## Calculated degree of spin polarisation near the Fermi level, maximum atomic spin moment and density of states near the Fermi level of crystals that contain tantalum

We calculated the degree of spin polarisation near the Fermi level, maximum atomic spin moment and density of states near the Fermi level for 12 crystals that contain tantalum with PBE in FLEUR, and the results are listed below. One column is different from the rest: the mean atomic mass follows from the formula and is not a calculated result.

| crystal | mean atomic mass (u) | degree of spin polarisation (%) | max. spin moment of an atom (μB) | DOS within 0.2 eV of the Fermi level (states/eV per atom) |
|---|---|---|---|---|
| Ca2TaFeO6 (P4/mmm) | 41.29 | 46.95 | 3.10 | 0.28 |
| TaCrC2 (P4/mmm) | 64.24 | 44.88 | 2.15 | 0.52 |
| TaCrN2 (P4/mmm) | 65.24 | 9.42 | 2.43 | 0.46 |
| TaCo2Ni (Pmm2) | 89.38 | 40.81 | 1.45 | 0.84 |
| TaCo6W (P-6m2) | 89.80 | 8.26 | 0.42 | 0.83 |
| TiTaCo (P3m1) | 95.92 | 20.80 | 0.61 | 1.43 |
| TaCrCo (P3m1) | 97.29 | 7.97 | 1.63 | 0.88 |
| TaCo4W (F-43m) | 100.09 | 15.69 | 0.28 | 1.63 |
| TaCoMo (P3m1) | 111.94 | 3.94 | 1.61 | 1.06 |
| ScTaFe3Pt3 (P-4m2) | 122.34 | 85.46 | 2.27 | 0.60 |
| Ta2CoMo (Heusler) | 129.20 | 48.91 | 0.98 | 0.69 |
| TaCoW (P3m1) | 141.24 | 14.22 | 0.87 | 1.17 |

Crystals with a higher density of states near the Fermi level mostly have a smaller maximum atomic spin moment. Here is one case that does not fit: the density of states near the Fermi level is 0.88 states/eV per atom for TaCrCo and 0.69 states/eV per atom for Ta2CoMo, while the maximum atomic spin moment is 1.63 μB for TaCrCo and 0.98 μB for Ta2CoMo, so TaCrCo has the larger maximum atomic spin moment of the two. Likewise, TaCoMo has a higher density of states near the Fermi level than TaCo6W (1.06 states/eV per atom and 0.83 states/eV per atom), and still its maximum atomic spin moment (1.61 μB) is larger than that of TaCo6W (0.42 μB). The crystals that contain cobalt, 8 in all, have a mean maximum atomic spin moment of 0.98 μB, while the other crystals have a mean of 2.49 μB. The largest maximum atomic spin moment belongs to Ca2TaFeO6 (3.10 μB), and the smallest to TaCo4W (0.28 μB).